### The density of states near the Fermi level and work function of films with (100) faces

With r2SCAN in VASP, the density of states near the Fermi level and work function were calculated for 12 films with (100) faces, and the table collects the results. The calculations start from structures relaxed earlier with PBE.

```json
[
  {"crystal": "Al2CuAg(100)", "crystal structure": "Imm2", "film": "5.8 Å", "DOS within 0.2 eV of the Fermi level (states/eV per atom)": 0.27, "work function (eV)": 4.1},
  {"crystal": "ZrTa5C6(100)", "crystal structure": "C2/m", "film": "9.6 Å", "DOS within 0.2 eV of the Fermi level (states/eV per atom)": 0.30, "work function (eV)": 4.1},
  {"crystal": "CaCu2Si2(100)", "crystal structure": "I4/mmm", "film": "6.1 Å", "DOS within 0.2 eV of the Fermi level (states/eV per atom)": 0.32, "work function (eV)": 4.1},
  {"crystal": "NiPtSiGe(100)", "crystal structure": "P2_1", "film": "9.7 Å", "DOS within 0.2 eV of the Fermi level (states/eV per atom)": 0.45, "work function (eV)": 4.8},
  {"crystal": "LaRhGe3(100)", "crystal structure": "I4mm", "film": "8.9 Å", "DOS within 0.2 eV of the Fermi level (states/eV per atom)": 0.47, "work function (eV)": 4.1},
  {"crystal": "CaTiBePb2(100)", "crystal structure": "P4/nmm", "film": "4.5 Å", "DOS within 0.2 eV of the Fermi level (states/eV per atom)": 0.59, "work function (eV)": 3.8},
  {"crystal": "HfSiTe(100)", "crystal structure": "P4/nmm", "film": "3.7 Å", "DOS within 0.2 eV of the Fermi level (states/eV per atom)": 0.79, "work function (eV)": 4.4},
  {"crystal": "V2Ga5(100)", "crystal structure": "P4/mbm", "film": "9.0 Å", "DOS within 0.2 eV of the Fermi level (states/eV per atom)": 0.80, "work function (eV)": 4.3},
  {"crystal": "Ni3Pd2(100)", "crystal structure": "C2/m", "film": "7.4 Å", "DOS within 0.2 eV of the Fermi level (states/eV per atom)": 1.01, "work function (eV)": 4.7},
  {"crystal": "TiCo2MoSi2(100)", "crystal structure": "Pmn2_1", "film": "5.4 Å", "DOS within 0.2 eV of the Fermi level (states/eV per atom)": 1.04, "work function (eV)": 4.6},
  {"crystal": "LuZrSb(100)", "crystal structure": "I4/mmm", "film": "8.5 Å", "DOS within 0.2 eV of the Fermi level (states/eV per atom)": 1.08, "work function (eV)": 3.8},
  {"crystal": "TaW(100)", "crystal structure": "Cmmm", "film": "9.7 Å", "DOS within 0.2 eV of the Fermi level (states/eV per atom)": 1.16, "work function (eV)": 4.0}
]
```

In this table, the density of states near the Fermi level and the work function show no clear connection.